## Calculated volume per atom and refractive index for crystals of space group P4/mmm

The table below lists the volume per atom and refractive index of 8 crystals of space group P4/mmm, all calculated with PBE in VASP.

```
crystal    volume per atom (Å³)  long-wavelength refractive index
Sr2SeS                     29.6                               2.2
Li5CuSO2                   12.7                               2.0
RbKH2                      25.5                               1.7
RbNaH2                     21.8                               1.7
CaCdF4                     13.9                               1.6
BaCdF4                     16.8                               1.6
NaLiCl2                    20.4                               1.6
Na2TaNbO6                  12.6                               2.4
```

Of all the entries, Na2TaNbO6 has the smallest volume per atom (12.6 Å³), while Sr2SeS has the largest (29.6 Å³). Refractive index and volume per atom don't seem to be connected in any obvious way here.